This table covers 7 films that contain silicon. Its columns give the mean nearest-neighbour distance and surface energy. The numbers come from Tersoff calculations run in LAMMPS.

```
crystal       crystal structure    film  mean nearest-neighbour distance (Å)  surface energy (J/m²)
SiC(11-20)                  R3m   4.6 Å                                 1.74                    2.3
Si2C3(001)                 C2/m  16.9 Å                                 1.68                    2.3
Si3C(110)                  Imm2  16.1 Å                                 1.88                    2.2
SiO2(100)                Pna2_1  10.2 Å                                 1.63                    2.0
Si5C3(11-20)               P3m1   6.3 Å                                 1.85                    1.7
SiC2(11-20)               P-3m1   4.4 Å                                 1.58                    1.7
Si2C(010)                  C2/m   9.7 Å                                 1.75                    1.5
```

Sorting the crystals by mean nearest-neighbour distance does not sort them by surface energy. No clear link between the two appears here. SiC(11-20) and Si2C(010) make an instructive pair. The mean nearest-neighbour distance is 1.74 Å for SiC(11-20) and 1.75 Å for Si2C(010). The surface energy, however, is 2.3 J/m² for SiC(11-20) and 1.5 J/m² for Si2C(010).